## Results for point defects in crystals that contain gallium, change in volume per atom and distance to the site's neighbours

Here are change in volume per atom and distance to the site's neighbours for 10 point defects in crystals that contain gallium. Every value was calculated with PBE+D3(BJ), using GPAW 26.7.0.

```
crystal	crystal structure	defect	change in volume (%)	mean distance to neighbours (Å)
GaCuI4	C2/m	16.7% Si	0.09	2.87
Ga4SeS3	P3m1	I-doped, cell of 32 atoms	1.29	2.82
Ga6In2TeSe7	P3m1	5.56% Sn	0.54	2.79
Ga2In2TeSe3	P3m1	Hg-doped, cell of 32 atoms	-0.93	2.66
GaInSe2	P-6m2	12.5% Ge	0.74	2.57
Ga2SeS	P3m1	Cd-doped, cell of 32 atoms	0.05	2.52
GaS	P6_3/mmc	6.25% Cd	0.51	2.51
GaSe	P6_3/mmc	Zn-doped, cell of 32 atoms	-0.91	2.44
GaIn3Se2S2	P3m1	16.7% Ge	-0.81	2.43
GaP	zinc blende	6.25% Ge	0.70	2.41
```

For these crystals, knowing the distance to the site's neighbours tells you little about the change in volume per atom. Of all entries, GaCuI4 with 16.7% Si shows the largest distance to the site's neighbours, 2.87 Å, and GaP with 6.25% Ge the smallest, 2.41 Å.